Given below are effective electron mass and band gap of 6 crystals that contain tin, as calculated with BLYP using SIESTA 5.4.2. Prior to these calculations, all structures had been relaxed with r2SCAN. The mean atomic mass column is fixed by composition and is not a result of the calculations.

```
crystal            structure  electron mass (mₑ)  mean atomic mass (u)  band gap (eV)
SnPb4Te3S2              R-3m                0.17                139.44            0.5
SnPbO3      cubic perovskite                0.23                 74.78            1.1
Ba3TiSn2O9            P4/mmm                0.23                 56.08            1.2
SnSiO4                 P-3m1                0.44                 35.13            1.6
HfSi2SnO8               Imm2                0.35                 40.11            2.9
Ca2SnO4                 Pbam                0.38                 37.55            2.9
```

Where the mean atomic mass is higher, the band gap is usually smaller. Compare HfSi2SnO8 (mean atomic mass 40.11 u, band gap 2.9 eV) with SnSiO4 (mean atomic mass 35.13 u, band gap 1.6 eV). HfSi2SnO8 has the higher mean atomic mass, yet the larger band gap.